### Films with (010) faces and their surface energy, mean nearest-neighbour distance and density of states near the Fermi level

For 9 films with (010) faces, the surface energy, mean nearest-neighbour distance and density of states near the Fermi level were calculated with LDA. The program used was SIESTA. The table below shows the results.

| crystal | crystal structure | film | surface energy (J/m²) | mean nearest-neighbour distance (Å) | DOS within 0.2 eV of the Fermi level (states/eV per atom) |
|---|---|---|---|---|---|
| Ta2VCN2(010) | Amm2 | 4.5 Å | 4.0 | 1.906 | 0.79 |
| IrWO4(010) | Cmmm | 13.4 Å | 1.4 | 1.941 | 0.34 |
| ZnNiS4(010) | P2_1/c | 8.6 Å | 0.6 | 2.177 | 0.49 |
| CoNiSi2(010) | Pmn2_1 | 15.6 Å | 3.2 | 2.243 | 0.56 |
| ZrNiSi2(010) | Pmn2_1 | 11.4 Å | 2.6 | 2.409 | 0.48 |
| VNi2(010) | Immm | 7.0 Å | 3.7 | 2.423 | 1.22 |
| TiAl2(010) | Cmmm | 12.1 Å | 1.9 | 2.684 | 0.46 |
| Li2RuSb2(010) | Cmcm | 7.0 Å | 0.2 | 2.708 | 0.40 |
| Hf4ZnSn(010) | C2/m | 7.3 Å | 2.2 | 2.847 | 0.80 |

Among these crystals, the density of states near the Fermi level ranges from 0.34 states/eV per atom for IrWO4(010) to 1.22 states/eV per atom for VNi2(010). In general, the surface energy is higher where the density of states near the Fermi level is higher, although there are exceptions. ZnNiS4(010) and TiAl2(010) do not follow this tendency. ZnNiS4(010) has the higher density of states near the Fermi level (0.49 states/eV per atom against 0.46 states/eV per atom), but its surface energy is lower (0.6 J/m² against 1.9 J/m²). Compare Ta2VCN2(010) and Hf4ZnSn(010). Their densities of states near the Fermi level are close, 0.79 states/eV per atom against 0.80 states/eV per atom. Their surface energies are not: 4.0 J/m² against 2.2 J/m².